## Calculated maximum gap near the Fermi level, distance to the site's neighbours and change in volume per atom for aluminium-doped crystals that contain carbon

Using VASP with PBE, we computed the maximum gap near the Fermi level, distance to the site's neighbours and change in volume per atom of 11 aluminium-doped crystals that contain carbon. The table summarizes the results.

| crystal | crystal structure | defect | max. gap near the Fermi level (eV) | mean distance to neighbours (Å) | change in volume (%) |
|---|---|---|---|---|---|
| HfC | zinc blende | Al-doped, cell of 32 atoms | 0.2 | 2.1042 | -1.44 |
| TiSiC2 | P3m1 | Al-doped, cell of 48 atoms | 0.4 | 2.0379 | 0.72 |
| MgCdC2O6 | R-3 | Al-doped, cell of 40 atoms | 3.1 | 1.7253 | 2.18 |
| Si5SnC6 | Cm | Al-doped, cell of 48 atoms | 1.4 | 2.0172 | -1.22 |
| TiSi3C4 | P3m1 | Al-doped, cell of 32 atoms | 0.8 | 2.0090 | 1.08 |
| C | diamond | Al-doped, cell of 54 atoms | 3.2 | 1.7904 | 3.41 |
| SiPbC2 | P-4m2 | Al-doped, cell of 32 atoms | 0.9 | 2.0623 | 1.20 |
| SiC | R3m | Al-doped, −1% biaxial strain in the (111) plane, cell of 32 atoms | 1.3 | 1.9757 | 0.51 |
| Si4SnC5 | P3m1 | Al-doped, cell of 40 atoms | 1.0 | 1.9804 | -1.98 |
| Si2SnC3 | P3m1 | Al-doped, cell of 24 atoms | 0.8 | 1.9922 | -3.07 |
| HfSiC2 | P3m1 | Al-doped, cell of 32 atoms | 1.0 | 2.0855 | 1.15 |

Broadly, a larger distance to the site's neighbours goes with a smaller maximum gap near the Fermi level in this set. Despite a distance to the site's neighbours of 2.0855 Å, larger than the 2.0090 Å of Al-doped TiSi3C4, Al-doped HfSiC2 has a maximum gap near the Fermi level of 1.0 eV, which is larger than the 0.8 eV of Al-doped TiSi3C4. Al-doped Si5SnC6 is another exception: its distance to the site's neighbours of 2.0172 Å is larger than the 1.9804 Å of Al-doped Si4SnC5, yet its maximum gap near the Fermi level of 1.4 eV is larger than the 1.0 eV of Al-doped Si4SnC5. The largest distance to the site's neighbours in the table belongs to Al-doped HfC (2.1042 Å), the smallest to Al-doped MgCdC2O6 (1.7253 Å).